**Results for crystals that contain zirconium: transverse speed of sound, mean nearest-neighbour distance and shear modulus**

For 8 crystals that contain zirconium, the transverse speed of sound, mean nearest-neighbour distance and shear modulus were calculated with PBEsol in VASP 6.6.1. The results are given in the following table. The values of mean atomic mass were taken from the formulas and are not outputs of the calculations.

| crystal | structure | mean atomic mass (u) | transverse speed of sound (km/s) | mean nearest-neighbour distance (Å) | shear modulus (GPa) |
|---|---|---|---|---|---|
| CaZrO3 | cubic perovskite | 36 | 4.50 | 2.22 | 87 |
| ZrHfGe2O8 | P2 | 45 | 2.94 | 1.91 | 53 |
| Ba2ZrPbO6 | P4/mmm | 67 | 3.34 | 2.27 | 82 |
| Ba2ZrPbO6 | Fm-3m | 67 | 3.27 | 2.27 | 80 |
| ZrWC2 | P-6m2 | 75 | 3.78 | 2.23 | 158 |
| ZrTiNi2Sn2 | P-4m2 | 82 | 3.14 | 2.58 | 76 |
| ZrHf3CN | Amm2 | 109 | 3.04 | 2.23 | 106 |
| ZrHf | R-3m | 135 | 1.92 | 3.14 | 38 |

The highest transverse speed of sound in the table belongs to CaZrO3 (4.50 km/s). The lowest belongs to ZrHf (1.92 km/s). In general, crystals with a higher shear modulus also have a higher transverse speed of sound, although the relation is not strict. One exception is ZrHf3CN, compared with Ba2ZrPbO6 (P4/mmm). Although the shear modulus of ZrHf3CN is higher (106 GPa against 82 GPa), its transverse speed of sound (3.04 km/s) is lower than that of Ba2ZrPbO6 (P4/mmm) (3.34 km/s). Separating the 3 crystals that contain hafnium from the rest gives mean transverse speeds of sound of 2.63 km/s and 3.61 km/s, respectively.